Calculated quantities: density and volume per atom. Set: 11 crystals of two elements. Method: PBE. Program: VASP. The mean atomic mass is not a calculated result. It follows directly from the chemical formula.

| crystal | structure | density (g/cm³) | volume per atom (Å³) | mean atomic mass (u) |
|---|---|---|---|---|
| K3Os | P6_3/mmc | 3.55 | 35.9 | 76.9 |
| MgS | Pm-3n | 1.65 | 28.3 | 28.2 |
| Sn3Se2 | P-3m1 | 6.17 | 27.7 | 102.8 |
| SbS2 | Pnnm | 4.10 | 25.1 | 62.0 |
| SbSe2 | I4/mmm | 6.58 | 23.5 | 93.2 |
| Si4C | P-62m | 2.16 | 19.1 | 24.9 |
| Hg2O | CdI2 type | 12.72 | 18.2 | 139.1 |
| ZrV3 | P6_3/mmc | 5.88 | 17.2 | 61.0 |
| Cd2C | antifluorite | 7.72 | 17.0 | 78.9 |
| BeAu | rock salt | 11.96 | 14.3 | 103.0 |
| PdB4 | I-43m | 4.69 | 10.6 | 29.9 |

In general, where the mean atomic mass is higher, the density is higher too. K3Os and ZrV3 deviate from this tendency. K3Os has the higher mean atomic mass of the two (76.9 u against 61.0 u), yet its density is lower than that of ZrV3 (3.55 g/cm³ against 5.88 g/cm³).

K3Os has the heavier atoms, yet the lower density. This follows from its volume per atom of 35.9 Å³, compared with 17.2 Å³ for ZrV3: the gain in volume exceeds the gain in mass. Sn3Se2 and Cd2C also run counter to the tendency. Of the two, Sn3Se2 has the higher mean atomic mass (102.8 u versus 78.9 u), while its density is lower (6.17 g/cm³ versus 7.72 g/cm³). Sn3Se2 is less dense than Cd2C although its atoms are heavier. The reason is the larger volume per atom of Sn3Se2: 27.7 Å³ against 17.0 Å³. Since density is mean atomic mass divided by volume per atom, the larger volume more than offsets the higher mass. A close match in mean atomic mass between Sn3Se2 and BeAu (102.8 u, 103.0 u) is accompanied by a clear difference in density (6.17 g/cm³, 11.96 g/cm³). The highest density in the table belongs to Hg2O (12.72 g/cm³), the lowest to MgS (1.65 g/cm³).